The density and lattice parameter a given here for 8 crystals of the NiAs type were obtained by calculation, with OFR2 as the method and VASP as the code. The mean atomic mass listed here is derived from the formula, not computed by the workflow.

\begin{tabular}{lrrr}
\hline
crystal & mean atomic mass (u) & density (g/cm³) & a (Å) \\
\hline
PbTe & 167 & 8.1 & 4.48 \\
AlAs & 51 & 4.7 & 3.74 \\
BeTe & 68 & 5.9 & 3.82 \\
AlP & 29 & 3.0 & 3.59 \\
TiS & 40 & 4.5 & 3.24 \\
AlSb & 74 & 5.4 & 4.11 \\
TiGe & 60 & 5.7 & 3.58 \\
ZrTe & 109 & 7.7 & 3.72 \\
\hline
\end{tabular}

Across the table, crystals with a higher mean atomic mass mostly have a larger lattice parameter a as well, although the link is not strict. A counterexample appears with ZrTe and BeTe: with 109 u against 68 u, ZrTe has the higher mean atomic mass, and still its lattice parameter a is smaller, at 3.72 Å compared with 3.82 Å. The series AlP 3.59 Å, AlAs 3.74 Å, AlSb 4.11 Å differs in a single element that descends one group, and along it the lattice parameter a goes up each time.